Overview of density and volume per atom in crystals that contain magnesium

This table collects calculated density and volume per atom for 20 crystals that contain magnesium, obtained with PBE in VASP 6.6.1. Unlike the other columns, the mean atomic mass comes directly from the formula, not from the calculations.

| crystal | mean atomic mass (u) | density (g/cm³) | volume per atom (Å³) |
|---|---|---|---|
| Mg3Zn5O8 (Cm) | 32.99 | 4.254 | 12.877 |
| Mg2ZnAg3 (R-3m) | 72.93 | 6.438 | 18.811 |
| Mg3Au (P-3c1) | 67.47 | 5.507 | 20.344 |
| Li4MgHg3 (Im-3m) | 81.73 | 7.355 | 18.453 |
| MgHfAl2O6 (Pmma) | 35.28 | 6.036 | 9.705 |
| MgCu3Se2S2 (P3m1) | 54.63 | 4.397 | 20.628 |
| Li4Mg8Ga3Ag (Pm-3m) | 33.70 | 3.021 | 18.523 |
| Mg2Ni (I4/mcm) | 35.77 | 3.442 | 17.254 |
| MgZnCd2S2O2 (Amm2) | 51.33 | 4.330 | 19.684 |
| MgCd2SnO4 (Pmm2) | 53.98 | 5.435 | 16.492 |
| Mg2Sn2TeSe2S (Pmmm) | 75.45 | 4.950 | 25.313 |
| Mg7Zr (Fm-3m) | 32.67 | 2.386 | 22.736 |
| Li2Mg (I4/mmm) | 12.73 | 1.056 | 20.015 |
| Mg2ZnGeO4 (P2/m) | 31.33 | 4.809 | 10.816 |
| Mg3SnO4 (Cmmm) | 31.95 | 4.574 | 11.600 |
| Mg5Cd (C2/m) | 38.99 | 2.904 | 22.295 |
| SrMgNb2Pb2O9 (P-3m1) | 57.08 | 7.089 | 13.369 |
| MgAl (Pmma) | 25.64 | 2.213 | 19.239 |
| Li6Mg5Al (P3m1) | 15.85 | 1.316 | 19.988 |
| MgCu2GeTe4 (I-4) | 91.80 | 5.199 | 29.322 |

The highest density in the table belongs to Li4MgHg3 (7.355 g/cm³), the lowest to Li2Mg (1.056 g/cm³). Where the density is higher, the mean atomic mass is usually higher too.

The tendency does not hold for Mg2ZnGeO4 and Mg5Cd. With 4.809 g/cm³ against 2.904 g/cm³, Mg2ZnGeO4 leads in density, while its mean atomic mass of 31.33 u is lower than the 38.99 u of Mg5Cd. The heavier atoms of Mg5Cd do not make it the denser crystal, because they take up more room (22.295 Å³ per atom against 10.816 Å³ for Mg2ZnGeO4). Since density is mean atomic mass over volume per atom, this difference in volume decides the comparison.